# Mean nearest-neighbour distance and density of states near the Fermi level of crystals that contain tungsten

For each of 10 crystals that contain tungsten, the table shows the mean nearest-neighbour distance and density of states near the Fermi level. These are calculated values (BLYP, SIESTA 5.4.2).

| crystal | mean nearest-neighbour distance (Å) | DOS within 0.2 eV of the Fermi level (states/eV per atom) |
|---|---|---|
| ZrNbW2C4 (C2/m) | 2.2123 | 0.292 |
| ZrHfW2C4 (C2/m) | 2.2546 | 0.311 |
| HfWO4 (P4/mmm) | 2.1842 | 0.874 |
| ZrAlW2C4 (C2/m) | 2.1989 | 0.326 |
| W2MoN3 (Amm2) | 2.2139 | 0.576 |
| TaWC2 (P-6m2) | 2.2441 | 0.451 |
| WC (WC type) | 2.2349 | 0.160 |
| NbW (Cmmm) | 2.8337 | 0.651 |
| ZrTiW2C4 (C2/m) | 2.1885 | 0.338 |
| TaW3N4 (Amm2) | 2.2287 | 0.501 |

In this set, the density of states near the Fermi level and the mean nearest-neighbour distance seem to vary independently of each other. NbW has the largest mean nearest-neighbour distance in the table, at 2.8337 Å. HfWO4 has the smallest mean nearest-neighbour distance, at 2.1842 Å.